### Table of band gap, density and mean nearest-neighbour distance, crystals of space group P2

The table lists the band gap, density and mean nearest-neighbour distance of 10 crystals of space group P2, calculated with PBEsol in VASP 6.6.1.

\begin{tabular}{lrrr}
\hline
crystal & band gap (eV) & density (g/cm³) & mean nearest-neighbour distance (Å) \\
\hline
LuTa2InO8 & 3.543 & 8.797 & 1.9678 \\
ScTa2AlO8 & 3.518 & 7.179 & 1.9287 \\
LaYTaNbO8 & 3.507 & 6.806 & 1.9864 \\
TaAl2PO8 & 3.506 & 6.030 & 1.7772 \\
InCuW2O8 & 0.632 & 8.069 & 1.9020 \\
AlGa2InP2N2 & 0.000 & 4.734 & 2.0997 \\
MnCoW2O8 & 0.000 & 7.799 & 1.8942 \\
WMoSi4 & 0.000 & 8.171 & 2.5549 \\
Hf3SnSe8 & 0.000 & 7.211 & 2.6075 \\
TaNbMoSi6 & 0.000 & 7.103 & 2.5473 \\
\hline
\end{tabular}

Of all entries, LuTa2InO8 shows the highest density (8.797 g/cm³) and AlGa2InP2N2 the lowest density (4.734 g/cm³). Across these crystals, the band gap does not follow the density in any clear way. The mean density is 5.981 g/cm³ among the 3 crystals that contain aluminium and 7.708 g/cm³ among the others.